The unnamed code was used to calculate surface energy and density of states near the Fermi level at the r2SCAN level for 10 films that contain scandium, and the table reports the values obtained.

```
crystal          crystal structure    film  surface energy (J/m²)  DOS within 0.2 eV of the Fermi level (states/eV per atom)
ScIn3C3(11-20)               P-6m2   3.8 Å                    0.4                                                      0.505
ScAl2GaP4(110)              P4/mmm  10.3 Å                    0.6                                                      0.278
ScWO4(010)                    Cmmm  13.9 Å                    0.8                                                      0.420
ScZrGa2Ge2(010)               Amm2   9.7 Å                    1.3                                                      0.418
Sc6In2O(111)                 Fm-3m  15.4 Å                    1.3                                                      1.208
ScPd7As2(100)               I4/mmm   4.0 Å                    1.4                                                      0.510
Sc2CN(110)                  P4/mmm   4.6 Å                    1.4                                                      0.531
ScHfCu2(110)                P4/mmm   6.8 Å                    1.7                                                      1.083
Sc3AlCu2(101)               P4/mmm   9.2 Å                    1.7                                                      1.021
ScOs2(10-10)              P6_3/mmc  13.4 Å                    2.6                                                      1.042
```

Surface energy ranges from 0.4 J/m² for ScIn3C3(11-20) to 2.6 J/m² for ScOs2(10-10). In general, where the surface energy is higher, the density of states near the Fermi level is higher too. Sc3AlCu2(101) and Sc6In2O(111) deviate from this tendency. Sc3AlCu2(101) has the higher surface energy of the two (1.7 J/m² against 1.3 J/m²), yet its density of states near the Fermi level is lower than that of Sc6In2O(111) (1.021 states/eV per atom against 1.208 states/eV per atom).